We calculated the band gap, density and bulk modulus of 6 crystals that contain gold with GFN1-xTB, using tblite 0.8.0, and list them in the following table.

| crystal | band gap (eV) | density (g/cm³) | bulk modulus (GPa) |
|---|---|---|---|
| Ag5AuCl6 (R3) | 2.1 | 4.74 | 42 |
| Ag3AuCl4 (P-43m) | 1.9 | 4.96 | 43 |
| Cu5AuCl6 (R3) | 1.0 | 4.60 | 56 |
| Zr4CuAuSe8 (F-43m) | 0.0 | 6.28 | 72 |
| Cu3AuCl4 (I4/mmm) | 0.0 | 6.05 | 79 |
| Zr2AuSe4 (spinel) | 0.0 | 6.82 | 75 |

Of all entries, Cu3AuCl4 has the highest bulk modulus, at 79 GPa, and Ag5AuCl6 the lowest bulk modulus, at 42 GPa. The band gap is usually smaller where the bulk modulus is higher. For the 3 crystals that contain copper, the mean bulk modulus comes to 69 GPa. The other crystals average 53 GPa.